Young's modulus and elastic constant C33 of crystals of space group P3m1

Here are 13 crystals of space group P3m1, each with its Young's modulus and elastic constant C33 as calculated with WC in SIESTA.

```
crystal,Young's modulus (GPa),C33 (GPa)
CuAuI2,24,66.6
CsHfTlF6,27,43.1
CsKHfF6,28,37.8
Mg2HgTe2Se,33,59.7
CdHgSeS,35,84.4
Zn2TeS,61,118.3
Zn3CdSeS3,62,121.7
GeSn,66,99.7
Zn3CdS4,71,149.5
In2AsP,74,117.4
Al2SbAs,82,125.5
Ga2SbAs,82,125.7
B2SbAs,229,299.8
```

B2SbAs has the highest elastic constant C33 in the table, at 299.8 GPa. CsKHfF6 has the lowest elastic constant C33, at 37.8 GPa. As a rule, a higher elastic constant C33 comes with a higher Young's modulus here, with some exceptions. The tendency does not hold for CuAuI2 and CsKHfF6. With 66.6 GPa, CuAuI2 has a higher elastic constant C33 than CsKHfF6 (37.8 GPa), while its Young's modulus, 24 GPa, is lower than that of CsKHfF6 (28 GPa). Here is a further case. GeSn has an elastic constant C33 of 99.7 GPa and a Young's modulus of 66 GPa. Zn2TeS has a higher elastic constant C33 of 118.3 GPa, yet its Young's modulus is lower, at 61 GPa. Crystals that contain antimony (3 of them) average 183.7 GPa in elastic constant C33, against 89.8 GPa for the remainder.